### Results for crystals of space group P3m1: minimum direct gap, density and mean nearest-neighbour distance

The table lists 11 crystals of space group P3m1 with their minimum direct gap, density and mean nearest-neighbour distance. We calculated these values with r2SCAN, using VASP 6.6.1.

| crystal | minimum direct gap (eV) | density (g/cm³) | mean nearest-neighbour distance (Å) |
|---|---|---|---|
| Al2GaB3N6 | 4.2 | 3.98 | 1.66 |
| ScAlBN3 | 3.1 | 3.37 | 1.76 |
| AlIn3N4 | 0.6 | 6.20 | 2.05 |
| B4Sb2AsP | 0.8 | 5.30 | 2.10 |
| MgZn7Se2S6 | 2.2 | 4.18 | 2.35 |
| Mg2HgSeS2 | 1.1 | 4.37 | 2.50 |
| Mg3TeSeS | 2.1 | 3.17 | 2.56 |
| Zn2CdTe2Se | 0.6 | 5.58 | 2.59 |
| BaHfS3 | 1.9 | 5.40 | 2.67 |
| Hg2PbTe2S | 0.3 | 7.04 | 2.81 |
| CdPbTe2 | 1.6 | 5.84 | 2.91 |

Hg2PbTe2S has the highest density in the table, at 7.04 g/cm³. Mg3TeSeS has the lowest, at 3.17 g/cm³. A higher density usually goes with a smaller minimum direct gap in this set. An exception appears for Al2GaB3N6 and Mg3TeSeS. Their densities are 3.98 g/cm³ and 3.17 g/cm³, so the density of Al2GaB3N6 is higher. Their minimum direct gaps are 4.2 eV and 2.1 eV, so the minimum direct gap of Al2GaB3N6 is larger. The trend likewise fails for BaHfS3 and Mg2HgSeS2. With 5.40 g/cm³ against 4.37 g/cm³, BaHfS3 has the higher density. The minimum direct gap of BaHfS3 (1.9 eV) is still larger than that of Mg2HgSeS2 (1.1 eV). We separate the 3 crystals that contain magnesium from the rest. Their mean density is 3.91 g/cm³, against 5.34 g/cm³ for the others.